## Calculated maximum atomic spin moment and maximum gap near the Fermi level of point defects in crystals that contain oxygen

Using the unnamed code at the DSH level, the maximum atomic spin moment and maximum gap near the Fermi level were computed for 12 point defects in crystals that contain oxygen, and the table below reports them. These calculations start from structures relaxed in a preceding step with r2SCAN.

| crystal | crystal structure | defect | max. spin moment of an atom (μB) | max. gap near the Fermi level (eV) |
|---|---|---|---|---|
| TiZnO3 | R3c | Bi-doped, cell of 40 atoms | 0.2 | 1.745 |
| Ag2SO3 | P2_1/c | Sb-doped, cell of 48 atoms | 0.2 | 2.933 |
| MgAl2O4 | spinel | Ge-doped, cell of 56 atoms | 0.3 | 4.771 |
| ScTaO4 | P2/c | 12.5% Hf | 0.4 | 5.293 |
| SrSc2O4 | Cmcm | K-doped, cell of 42 atoms | 0.5 | 3.071 |
| InGaZnO4 | R3m | Na-doped, cell of 49 atoms | 0.6 | 2.362 |
| MgO2 | Pa-3 | Br-doped, cell of 48 atoms | 0.7 | 5.993 |
| ZrO2 | Pca2_1 | 25% Ca | 0.8 | 2.391 |
| CdSnO3 | R-3 | N-doped, cell of 40 atoms | 0.8 | 3.201 |
| WO3 | P4/nmm | 25% Hf | 1.2 | 2.037 |
| GeNi2O4 | spinel | B-doped, cell of 28 atoms | 1.8 | 3.638 |
| LiNbO3 | R3c | Ru-doped, cell of 40 atoms | 1.9 | 4.186 |

The maximum gap near the Fermi level gives little indication of the maximum atomic spin moment here, since the two do not follow each other in any clear way.